# Calculated density of states near the Fermi level and surface energy of films that contain tungsten

Calculated density of states near the Fermi level and surface energy for 9 films that contain tungsten. Method: r2SCAN+SOC. Code: unnamed code.

```
crystal	crystal structure	film	DOS within 0.2 eV of the Fermi level (states/eV per atom)	surface energy (J/m²)
WB3(10-10)	R-3m	6.0 Å	0.3	3.659
WGe2(101)	I4/mmm	6.1 Å	0.6	1.633
Zr2WSi2(100)	P4/mbm	13.3 Å	0.6	2.657
NbW(010)	Cmmm	11.3 Å	0.8	2.818
Ta3WMo2(101)	P4/mmm	9.1 Å	0.8	3.373
W3Mo(010)	Cmmm	4.5 Å	0.9	3.267
Ta8W(100)	I4/mmm	19.6 Å	1.0	2.711
Ta4W(100)	I4/m	10.9 Å	1.0	3.137
Nb2W(001)	I4/mmm	9.7 Å	1.2	2.658
```

Density of states near the Fermi level and surface energy do not follow each other here in any clear way.